For 16 films with (001) faces, the mean nearest-neighbour distance and surface energy were determined by calculation. The method was PET-OMat-S and the code was UPET 0.3.1.

| crystal | crystal structure | film | mean nearest-neighbour distance (Å) | surface energy (J/m²) |
|---|---|---|---|---|
| Mn2Ru3(001) | Immm | 6.6 Å | 2.54 | 2.731 |
| Co(001) | fcc | 8.8 Å | 2.46 | 2.607 |
| Ni(001) | fcc | 8.8 Å | 2.45 | 2.445 |
| HfPdSi(001) | Pnma | 11.4 Å | 2.57 | 2.117 |
| Ta2NbSi6(001) | C222 | 13.2 Å | 2.57 | 2.010 |
| Hf2Ta3(001) | C2/m | 14.5 Å | 2.80 | 1.950 |
| Pt(001) | fcc | 3.9 Å | 2.73 | 1.819 |
| Ta3N5(001) | Cmcm | 5.2 Å | 1.94 | 1.791 |
| HfC(001) | rock salt | 20.9 Å | 2.29 | 1.720 |
| VO2(001) | rutile | 4.2 Å | 1.82 | 1.670 |
| TiAu2(001) | I4/mmm | 4.2 Å | 2.84 | 1.341 |
| ZrHfN2(001) | I4_1/amd | 6.8 Å | 2.23 | 1.145 |
| CaSi(001) | Cmcm | 7.7 Å | 2.74 | 0.843 |
| Sr2CrO4(001) | I4/mmm | 6.4 Å | 2.13 | 0.534 |
| Ni2AsPS2(001) | P2_1 | 16.9 Å | 2.25 | 0.416 |
| BaAg2SnSe4(001) | I222 | 12.9 Å | 2.67 | 0.186 |

- Across the table, the mean nearest-neighbour distance spans from 1.82 Å in VO2(001) up to 2.84 Å in TiAu2(001).
- No clear relationship between the surface energy and the mean nearest-neighbour distance emerges from this table.
- Pt(001) and Ta3N5(001) have nearly the same surface energy (1.819 J/m² and 1.791 J/m²) but clearly different values of the mean nearest-neighbour distance (2.73 Å and 1.94 Å).